This table lists the product of resistivity and mean free path, density and volume per atom of 9 crystals with the Heusler structure. The values were calculated with PBE in GPAW 26.7.0.

| crystal | resistivity × mean free path (×10⁻¹⁶ Ω m²) | density (g/cm³) | volume per atom (Å³) |
|---|---|---|---|
| Al2CoCu | 8.0 | 5.87 | 12.49 |
| Al2CoRu | 10.0 | 7.00 | 12.69 |
| AlRu2W | 9.2 | 11.92 | 14.38 |
| Ni2AgSn | 7.7 | 9.65 | 14.79 |
| LiPd2Sn | 8.5 | 8.77 | 16.02 |
| NbWMo2 | 7.3 | 11.93 | 16.31 |
| TaWMo2 | 7.7 | 14.14 | 16.35 |
| Li2MgPb | 17.6 | 5.13 | 19.86 |
| SrCaCd2 | 13.2 | 4.71 | 31.08 |

The largest product of resistivity and mean free path in the table belongs to Li2MgPb (17.6 ×10⁻¹⁶ Ω m²). The smallest product of resistivity and mean free path belongs to NbWMo2 (7.3 ×10⁻¹⁶ Ω m²). The columns for product of resistivity and mean free path and density show a trend. The density mostly decreases as the product of resistivity and mean free path increases. Comparing AlRu2W and Al2CoCu shows an exception. The product of resistivity and mean free path is larger for AlRu2W (9.2 ×10⁻¹⁶ Ω m²) than for Al2CoCu (8.0 ×10⁻¹⁶ Ω m²). The density, however, is higher for AlRu2W (11.92 g/cm³) than for Al2CoCu (5.87 g/cm³).